### Crystals that contain phosphorus: density, volume per atom and band gap

I ran HSE06 calculations in VASP 6.6.1 for 16 crystals that contain phosphorus, and the table collects the resulting density, volume per atom and band gap. Unlike the other values, the mean atomic mass comes straight from the chemical formula.

| crystal | structure | density (g/cm³) | volume per atom (Å³) | mean atomic mass (u) | band gap (eV) |
|---|---|---|---|---|---|
| AgAu2PSe4 | I-42m | 7.1 | 24.8 | 106.1 | 0.4 |
| In3As2P | I-4m2 | 5.3 | 27.5 | 87.5 | 0.7 |
| SiSnPb2P4 | I-4 | 5.7 | 24.8 | 85.6 | 0.4 |
| GaInAsP | Pmm2 | 5.0 | 24.2 | 72.6 | 1.1 |
| Ga3As2P | I-4m2 | 4.9 | 22.0 | 65.0 | 1.8 |
| CdSiAsP | Cc | 4.5 | 22.5 | 61.6 | 1.9 |
| Al4Sb2AsP | Cm | 3.8 | 25.2 | 57.2 | 1.5 |
| Al8Ga2SbAs5P4 | C2 | 3.6 | 22.3 | 48.8 | 1.9 |
| TiP | rock salt | 4.3 | 15.1 | 39.4 | 0.0 |
| Al3Ga5P4N4 | P1 | 4.2 | 15.1 | 38.1 | 1.2 |
| MgBe3Ge4P8 | C2 | 3.3 | 18.5 | 36.9 | 1.8 |
| B4AsP3 | I-42m | 3.6 | 12.0 | 26.4 | 1.9 |
| Al2BP3 | Imm2 | 2.5 | 17.2 | 26.3 | 1.6 |
| Al2PN | Cm | 2.8 | 14.6 | 24.7 | 0.9 |
| Na4P3C4N | Pmm2 | 1.6 | 20.9 | 20.6 | 3.1 |
| Na2PC2N | Pmm2 | 1.6 | 20.3 | 19.2 | 3.7 |

As a rule of thumb, the density and the band gap pull in opposite directions here: where the density is higher, the band gap tends to be smaller. The rule does not hold for CdSiAsP compared with Al2PN. Its density is higher (4.5 g/cm³ versus 2.8 g/cm³), but its band gap is larger (1.9 eV versus 0.9 eV). Al8Ga2SbAs5P4 and Al2BP3 also go against the trend. With 3.6 g/cm³, the density of Al8Ga2SbAs5P4 is higher than the 2.5 g/cm³ of Al2BP3, but its band gap is larger, at 1.9 eV compared with 1.6 eV. Na2PC2N has the largest band gap here (3.7 eV), while TiP sits at the other end with 0.0 eV.